Distance to the site's neighbours and change in volume per atom of point defects in crystals that contain boron

The table lists distance to the site's neighbours and change in volume per atom for 7 point defects in crystals that contain boron. All values were calculated with MACE-MPA-0 in MACE.

| crystal | crystal structure | defect | mean distance to neighbours (Å) | change in volume (%) |
|---|---|---|---|---|
| MnFe2NiB2 | Fmm2 | Cu-doped, cell of 36 atoms | 2.52 | 0.64 |
| CoB | Pnma | 6.25% Fe | 2.11 | -0.02 |
| TiCrB4 | P6/mmm | 25% C | 1.68 | -3.58 |
| B3Sb2P | P3m1 | Te-doped, +1% biaxial strain in the (0001) plane, cell of 24 atoms | 2.28 | -0.26 |
| AlFe2B2 | Cmmm | 25% C | 1.67 | -1.27 |
| Al2BAsP2 | I-4m2 | Zn-doped, cell of 30 atoms | 2.48 | 3.75 |
| TiCrB | P-62m | 11.1% Cl | 2.39 | 3.24 |

The largest change in volume per atom is that of Zn-doped Al2BAsP2, at 3.75 %. The smallest change in volume per atom is that of TiCrB4 with 25% C, at -3.58 %. There is a tendency here. Crystals with a larger distance to the site's neighbours usually have a larger change in volume per atom. Compare Cu-doped MnFe2NiB2 with Zn-doped Al2BAsP2. Cu-doped MnFe2NiB2 has the larger distance to the site's neighbours (2.52 Å against 2.48 Å), but its change in volume per atom is smaller (0.64 % against 3.75 %).